Point defects in crystals that contain silicon: computed maximum atomic spin moment and gap between filled and empty levels

Below you will find maximum atomic spin moment and gap between filled and empty levels of 11 point defects in crystals that contain silicon. The numbers come from PBE calculations run in Quantum ESPRESSO.

| crystal | crystal structure | defect | max. spin moment of an atom (μB) | gap between filled and empty levels (eV) |
|---|---|---|---|---|
| HfSiO4 | I-4m2 | Al-doped, +1% biaxial strain in the (001) plane, cell of 24 atoms | 0.11 | 0.00 |
| HfSi2SnO8 | I-4m2 | Sb-doped, cell of 48 atoms | 0.18 | 0.00 |
| Si3N4 | I-43d | Al-doped, cell of 28 atoms | 0.06 | 0.00 |
| Al2SiO5 | P-1 | Zn-doped, cell of 32 atoms | 0.23 | 0.00 |
| Zn2SiO4 | I-42d | Zn-on-Si antisite, cell of 28 atoms | 0.30 | 0.00 |
| Si3Ge3N8 | C2 | Si vacancy (site 1 of 2), cell of 27 atoms | 0.49 | 0.06 |
| SiO2 | C2 | 25% Ag | 0.28 | 0.10 |
| Sc2Si2O7 | C2/m | Ti-doped, cell of 33 atoms | 0.69 | 0.46 |
| MgSiO3 | C2/m | Cu-doped, cell of 30 atoms | 0.65 | 0.83 |
| SiSn3O8 | Cmmm | N-doped, cell of 24 atoms | 0.62 | 1.01 |
| Si3GeO8 | C2 | 6.25% N | 0.55 | 1.11 |

Sorting by maximum atomic spin moment mostly sorts by gap between filled and empty levels as well: crystals with a larger maximum atomic spin moment generally show a larger gap between filled and empty levels. Compare Ti-doped Sc2Si2O7 with Si3GeO8 with 6.25% N: Ti-doped Sc2Si2O7 has the larger maximum atomic spin moment, 0.69 μB against 0.55 μB, and still its gap between filled and empty levels is smaller, 0.46 eV against 1.11 eV.